# Computed density of states near the Fermi level and mean nearest-neighbour distance for a set of single layers

For 8 single layers, the density of states near the Fermi level and mean nearest-neighbour distance listed here were obtained from calculations with PBEsol, carried out in VASP 6.6.1.

```
crystal     DOS within 0.2 eV of the Fermi level (states/eV per atom)  mean nearest-neighbour distance (Å)
CuI2                                                             1.25                                2.720
ZrMoSe4                                                          0.57                                2.568
MoSnSe4                                                          0.56                                2.554
Re2TeSe2S                                                        0.26                                2.469
Ti2Sn2SeS7                                                       0.16                                2.455
Cu2TeSe                                                          0.50                                2.428
AgF                                                              0.43                                2.357
WSeO6                                                            0.25                                1.756
```

- At the upper end of the range in mean nearest-neighbour distance stands CuI2, with 2.720 Å. At the lower end stands WSeO6, with 1.756 Å.
- In general, a larger mean nearest-neighbour distance is accompanied by a higher density of states near the Fermi level, though the relation is not strict.
- An exception is found in Re2TeSe2S and Cu2TeSe. The mean nearest-neighbour distance of Re2TeSe2S is larger (2.469 Å against 2.428 Å), but its density of states near the Fermi level, at 0.26 states/eV per atom, is lower than that of Cu2TeSe, at 0.50 states/eV per atom.